# Results for crystals that contain cadmium: effective hole mass and volume per atom

This entry gives the calculated effective hole mass and volume per atom for 10 crystals that contain cadmium, obtained with r2SCAN in the unnamed plane-wave code. The mean atomic mass does not come from the calculations. It follows from the formula.

```
crystal       structure  mean atomic mass (u)  hole mass (mₑ)  volume per atom (Å³)
MgCd5SeS5          P31m                 68.80            0.47                 25.48
Zn2Cd3TeS4        I-4m2                 72.38            0.52                 24.58
ZnCdSn2As2P2         P1                 78.38            0.15                 25.35
BaCdSeO              Pm                 86.18            0.50                 24.10
Mg2Cd2HgSe5          C2                 86.89            0.41                 27.90
Cd3Hg2SeS4        I-4m2                 94.56            0.21                 26.31
Cd6TeSe5           P3m1                 99.74            0.32                 29.88
CdCuAgSiTe4         I-4                102.79            0.21                 29.68
CdPb5S6            C2/m                111.73            0.49                 25.64
Cd2Pb3Te3Se2         Cm                138.72            0.64                 36.80
```

In these crystals, the volume per atom does not follow the effective hole mass in any clear way. Cd2Pb3Te3Se2 shows the largest effective hole mass in the table, at 0.64 mₑ, while ZnCdSn2As2P2 shows the smallest effective hole mass, at 0.15 mₑ.